### Computed maximum instantaneous d-shell moment, Sommerfeld coefficient, maximum lasting d-shell moment and quasiparticle mass enhancement of crystals of space group P6/mmm

The values of maximum instantaneous d-shell moment, Sommerfeld coefficient, maximum lasting d-shell moment and quasiparticle mass enhancement below were calculated, not measured. They cover 8 crystals of space group P6/mmm and were obtained with PBEsol+DMFT in w2dynamics 1.1.5 on the bands of Quantum ESPRESSO 7.5. The geometries used here were relaxed with r2SCAN first. The calculations assume a paramagnet at 600 K.

| crystal | max. instantaneous moment of a d shell (μB) | Sommerfeld coefficient γ (mJ/(K²·mol of atoms)) | max. lasting moment of a d shell (μB) | mass enhancement |
|---|---|---|---|---|
| FeSn | 2.203 | 38.477 | 1.579 | 3.9 |
| CrB2 | 2.156 | 6.298 | 1.075 | 2.6 |
| Nb4Al3 | 1.750 | 2.580 | 0.179 | 1.1 |
| In2Ni3Sn | 0.977 | 1.878 | 0.070 | 1.3 |
| Ni3Sn2Sb | 0.953 | 1.708 | 0.054 | 1.2 |
| In2Ni3Sb | 0.972 | 1.684 | 0.073 | 1.3 |
| NiGe | 0.983 | 1.637 | 0.056 | 1.2 |
| VB2 | 1.762 | 1.182 | 0.130 | 1.2 |

Where the maximum lasting d-shell moment is larger, the maximum instantaneous d-shell moment is usually larger too. One exception involves In2Ni3Sb and NiGe. Of the two, In2Ni3Sb has the larger maximum lasting d-shell moment, 0.073 μB to 0.056 μB. Its maximum instantaneous d-shell moment, at 0.972 μB, is smaller than the 0.983 μB of NiGe. For the 4 crystals that contain nickel, the mean maximum instantaneous d-shell moment is 0.971 μB. For the rest it is 1.968 μB. The largest maximum instantaneous d-shell moment belongs to FeSn. The smallest belongs to Ni3Sn2Sb.